Below are 13 crystals that contain tellurium. Their minimum optical phonon frequency, volume per atom, maximum zone-centre phonon frequency without LO shift and density were computed at the PBEsol level with VASP.

```
crystal              min. optical phonon at Γ (cm⁻¹)  volume per atom (Å³)  max. phonon at Γ, no LO shift (cm⁻¹)  density (g/cm³)
MgAlInTe2S2 (C2)                                  52                28.257                                 431.9             4.08
LiIn3Sb2Te2 (P-4m2)                               33                33.456                                 331.2             5.27
Zn3TeS2 (I-4m2)                                   57                21.922                                 303.3             4.90
LaAlTe3 (I-4m2)                                   15                36.098                                 297.7             5.05
Zn5TeSe3S (Imm2)                                  45                22.785                                 291.3             5.27
ZnCd2Te2S (I-4m2)                                 37                28.811                                 245.0             5.55
Zn2GaAgTe4 (I-42m)                                41                28.857                                 205.4             5.89
MnCdTe2 (R3m)                                     31                32.261                                 187.4             5.44
NaIn3Sb2Te2 (P-4m2)                               27                36.381                                 184.8             4.94
YTe (WC type)                                    161                28.335                                 183.4             6.34
ZnHg2Te2Se (Imm2)                                 18                30.288                                 181.2             7.32
GeSnTe2 (Pm)                                      40                28.738                                 122.8             6.45
PbTe (WC type)                                   -34                33.714                                  87.3             8.24
```

The density ranges from 4.08 g/cm³ for MgAlInTe2S2 to 8.24 g/cm³ for PbTe. So PbTe has the highest value, and MgAlInTe2S2 has the lowest. Compare any two crystals in the table. In most cases, the one with the higher density has the lower maximum zone-centre phonon frequency without LO shift. An example against the trend is ZnCd2Te2S compared with NaIn3Sb2Te2. With 5.55 g/cm³ against 4.94 g/cm³, ZnCd2Te2S has the higher density. Its maximum zone-centre phonon frequency without LO shift, however, is higher: 245.0 cm⁻¹ against 184.8 cm⁻¹.

Look at the signs of the phonon frequencies in the table. A negative value marks an imaginary frequency. Such a frequency tells us that this form of the structure is not stable.